Summary of densities for crystals that contain carbon

We calculated the densities of 13 crystals that contain carbon with PET-OMAD-S, using UPET, and the results are given below. The mean atomic mass needed no calculation beyond the formula.

| crystal | structure | density (g/cm³) | mean atomic mass (u) |
|---|---|---|---|
| SnPb2C | P-4m2 | 8.7 | 136.3 |
| Si3PbC4 | P3m1 | 5.8 | 42.4 |
| Si2GeC | Cm | 3.9 | 35.2 |
| Nb3Ge2SnC2 | P3m1 | 6.8 | 70.8 |
| Zr2Hf2CN3 | R3m | 10.4 | 74.2 |
| TaSiC2 | P3m1 | 7.9 | 58.3 |
| TiCr3Al2C2 | P3m1 | 5.1 | 35.2 |
| Hf5TaCN5 | P3m1 | 14.1 | 96.3 |
| Nb2V2WC5 | R-3m | 8.9 | 53.2 |
| Zr2Si3Sn2C3 | P3m1 | 5.6 | 54.0 |
| KC | zinc blende | 1.3 | 25.6 |
| SiPbC2 | P3m1 | 7.7 | 64.8 |
| RbC8 | Fddd | 2.5 | 20.2 |

On the whole, the density rose with the mean atomic mass, though not in every case. A counterexample was Nb3Ge2SnC2 compared with Nb2V2WC5. Its mean atomic mass of 70.8 u exceeded the 53.2 u of Nb2V2WC5, but its density of 6.8 g/cm³ was lower than the 8.9 g/cm³ of Nb2V2WC5.

The lower density of Nb3Ge2SnC2 came from the room its atoms occupied: 17.4 Å³ per atom, compared with 10.0 Å³ for Nb2V2WC5. This outweighed their greater mass. Hf5TaCN5 had the highest density, 14.1 g/cm³, and KC the lowest, 1.3 g/cm³.